# Elastic constant C33, shear modulus and elastic constant C12 calculated for crystals that contain indium

Listed below are 14 crystals that contain indium together with their elastic constant C33, shear modulus and elastic constant C12. These quantities were computed at the PET-OMAD-S level, and UPET was used for all calculations.

```
crystal	structure	C33 (GPa)	shear modulus (GPa)	C12 (GPa)
GaInB2N4	I-4	296	142.48	160.85
GaInAsN	P3m1	182	35.90	63.63
Sc3GaIn2N6	P31m	167	50.53	117.17
GaInS3	P6_3/mmc	130	25.06	79.15
Ga3In2As4P	R3m	122	31.33	39.28
Al2In2Sb3P	R3m	98	21.75	33.65
Y3Sc2InSb6	P3m1	86	26.68	37.49
InB3Sb4	R3m	84	19.65	39.50
SrMg2InGe	I4mm	81	26.97	25.50
Ga2In2Bi2SbAs	R3m	79	17.89	30.04
GaIn3As4	P-4m2	76	25.61	23.44
In3CuSb2Te2	P-4m2	60	19.30	22.21
Li2InAs	P4/mmm	44	16.84	42.11
KInBr2	P-3m1	29	5.66	15.30
```

A higher elastic constant C33 is generally accompanied by a higher shear modulus, although the trend is not strict. Contrary to this tendency, GaInS3 has a higher elastic constant C33 than SrMg2InGe (130 GPa against 81 GPa), while its shear modulus is lower (25.06 GPa against 26.97 GPa).

These calculations do not reveal whether each of the crystals can be produced. Several of them have so far been described only on paper.